## Mean nearest-neighbour distance and surface energy in a set of films with (111) faces that contain titanium

Listed here are 9 films with (111) faces that contain titanium together with their mean nearest-neighbour distance and surface energy. The values come from PET-OMat-S calculations run in UPET.

\begin{tabular}{lrrrr}
\hline
crystal & crystal structure & film & mean nearest-neighbour distance (Å) & surface energy (J/m²) \\
\hline
Ti(111) & fcc & 14.2 Å & 2.8414 & 1.6 \\
Ti3Ag(111) & Cu3Au type & 4.7 Å & 2.7572 & 1.5 \\
TiAl3(111) & Cu3Au type & 4.6 Å & 2.7365 & 1.2 \\
TiGa3(111) & Cu3Au type & 4.5 Å & 2.7163 & 0.8 \\
TiZn3(111) & Cu3Au type & 8.9 Å & 2.6660 & 1.3 \\
TiPt3(111) & Cu3Au type & 9.0 Å & 2.6576 & 1.6 \\
Rb2TiCl6(111) & Fm-3m & 5.9 Å & 2.6029 & 0.0 \\
Ti2Ni(111) & antifluorite & 16.7 Å & 2.5079 & 1.3 \\
TiCo3(111) & Cu3Au type & 8.2 Å & 2.4935 & 2.2 \\
\hline
\end{tabular}

The surface energy ranges from 0.0 J/m² for Rb2TiCl6(111) to 2.2 J/m² for TiCo3(111). In this table, the mean nearest-neighbour distance and the surface energy show no clear relation to each other.